The phonon-limited hole mobility at 300 K, Young's modulus and elastic constant C12 of crystals with the zinc-blende structure from calculation

We calculated the phonon-limited hole mobility at 300 K, Young's modulus and elastic constant C12 of 9 crystals with the zinc-blende structure with r2SCAN in VASP. The table collects the results. Mobilities combine HSE06 bands (VASP) with GGA electron–phonon couplings (Quantum ESPRESSO).

| crystal | hole mobility at 300 K (cm²/(V s)) | Young's modulus (GPa) | C12 (GPa) |
|---|---|---|---|
| BP | 1108.83 | 391.67 | 73.6 |
| AlSb | 501.62 | 81.34 | 40.8 |
| SiC | 175.00 | 471.74 | 133.5 |
| AlP | 103.41 | 131.05 | 67.4 |
| CdTe | 87.20 | 37.73 | 35.0 |
| ZnSe | 68.30 | 75.99 | 51.7 |
| ZnS | 44.20 | 89.96 | 63.8 |
| MgTe | 30.52 | 36.77 | 32.4 |
| CdS | 29.29 | 46.65 | 55.2 |

Of all entries, BP has the highest phonon-limited hole mobility at 300 K and CdS the lowest phonon-limited hole mobility at 300 K, with 1108.83 cm²/(V s) and 29.29 cm²/(V s). The crystals with a higher phonon-limited hole mobility at 300 K mostly also have a higher Young's modulus. One exception is AlSb, whose phonon-limited hole mobility at 300 K (501.62 cm²/(V s)) is higher than that of AlP (103.41 cm²/(V s)) while its Young's modulus (81.34 GPa) is lower than that of AlP (131.05 GPa).